Table of Poisson's ratio, bulk modulus and transverse speed of sound for crystals of space group P1

The table covers 16 crystals of space group P1. Each row gives the Poisson's ratio, bulk modulus and transverse speed of sound as calculated with PET-OMAD-S in UPET.

```
crystal        Poisson's ratio  bulk modulus (GPa)  transverse speed of sound (km/s)
Mg4Si2GeSnN8             0.269              152.62                               4.6
Sc3Al2InN6               0.225              176.38                               4.8
AlGa2In3Sb6              0.296               44.61                               2.0
Al3GaIn8P12              0.296               70.12                               2.8
Al3Ga2InAs3P3            0.280               70.37                               3.0
AlGa10SbP12              0.335               73.14                               2.6
Ga7Sb3As2P2              0.255               60.13                               2.6
Zn2Cd3TeSeS3             0.339               57.68                               2.0
Ga2CuAgSe4               0.356               59.20                               1.8
Pd4Te3Se4S               0.381               86.70                               1.7
LiZnPTeSe3               0.296               22.80                               1.6
Zn2SnPbSb2As2            0.323               47.52                               1.8
AlGaIn8As4P6             0.294               62.03                               2.5
AlGa2In3AsP5             0.289               69.07                               2.8
InAgTeSe                 0.325               60.42                               1.8
Si22GeSn                 0.265               83.63                               4.1
```

Pd4Te3Se4S has the highest Poisson's ratio in the table at 0.381, and Sc3Al2InN6 the lowest Poisson's ratio at 0.225. The Poisson's ratio and the transverse speed of sound tend to move in opposite directions in this table. Compare Zn2Cd3TeSeS3 with LiZnPTeSe3: at 0.339 against 0.296, the Poisson's ratio of Zn2Cd3TeSeS3 is higher, while its transverse speed of sound of 2.0 km/s is higher than the 1.6 km/s of LiZnPTeSe3. The 5 crystals that contain selenium have a mean Poisson's ratio of 0.339, against 0.284 for the rest.